Here you will find 10 films that contain cobalt with their density of states near the Fermi level and surface energy, each value calculated using PBE as implemented in CP2K 2026.2.

| crystal | crystal structure | film | DOS within 0.2 eV of the Fermi level (states/eV per atom) | surface energy (J/m²) |
|---|---|---|---|---|
| CoAuSi2(110) | Pmc2_1 | 9.0 Å | 0.39 | 1.169 |
| TiCoNiSi6(100) | I4mm | 7.3 Å | 0.41 | 1.408 |
| CoNi2Si6(100) | I4/mmm | 5.7 Å | 0.54 | 1.520 |
| CoPdSeO(11-20) | R3m | 9.5 Å | 0.71 | 0.312 |
| Ti3CoPd2Ge3(110) | Amm2 | 5.3 Å | 0.76 | 1.755 |
| HfCoNiSi2(100) | I-4m2 | 7.5 Å | 0.77 | 2.391 |
| YCoIrSi2(100) | I-4m2 | 4.0 Å | 0.80 | 2.044 |
| Ta3Co2Mo(110) | Fmm2 | 4.3 Å | 1.15 | 2.755 |
| TiCoSi(001) | Pnma | 3.4 Å | 1.16 | 2.421 |
| CdCo2Si(110) | P4/mmm | 3.9 Å | 1.97 | 1.662 |

The density of states near the Fermi level mostly follows the surface energy. Crystals whose surface energy is higher generally show a higher density of states near the Fermi level. A case that breaks the pattern is HfCoNiSi2(100). Its surface energy of 2.391 J/m² is higher than the 1.662 J/m² of CdCo2Si(110), and yet its density of states near the Fermi level, at 0.77 states/eV per atom, is lower than the 1.97 states/eV per atom of CdCo2Si(110).

The same kind of exception appears for TiCoNiSi6(100) and CoPdSeO(11-20). The surface energy of TiCoNiSi6(100) is higher (1.408 J/m² against 0.312 J/m² for CoPdSeO(11-20)), and still its density of states near the Fermi level is lower, with 0.41 states/eV per atom compared with 0.71 states/eV per atom. At 2.755 J/m², Ta3Co2Mo(110) tops the table in surface energy, while CoPdSeO(11-20) sits at the bottom with 0.312 J/m².